We calculate the surface energy and band gap of 12 films with (11-20) faces with PBE, using SIESTA, and collect the results in the table below.

```
crystal          crystal structure    film  surface energy (J/m²)  band gap (eV)
TaFeN2(11-20)                P-6m2   4.4 Å                  2.108          0.000
MgZnCdO3(11-20)               P3m1   4.7 Å                  1.573          1.091
Al2NiAg(11-20)                 R3m   5.7 Å                  1.267          0.000
CaCuP(11-20)              P6_3/mmc   4.0 Å                  1.152          1.203
BaGaCu2(11-20)                R-3m   6.5 Å                  0.910          0.000
AuPtSn2(11-20)               P-3m1   4.3 Å                  0.671          0.000
Li2Ag(11-20)                   R3m   7.4 Å                  0.639          0.000
Al3GaSb4(11-20)                R3m  11.0 Å                  0.551          0.602
In2SbP(11-20)                  R3m   6.7 Å                  0.435          0.465
NbSbF(11-20)                   R3m   4.6 Å                  0.406          0.000
ZnCuSe2(11-20)                 R3m   7.9 Å                  0.402          0.000
Si2GeC(11-20)                 P3m1  10.4 Å                  0.134          0.000
```

The surface energy is highest for TaFeN2(11-20), at 2.108 J/m², and lowest for Si2GeC(11-20), at 0.134 J/m². Knowing the band gap of a crystal here tells you little about its surface energy. If you average the surface energy over the 3 crystals that contain antimony, you get 0.464 J/m². For the remaining crystals you get 0.984 J/m².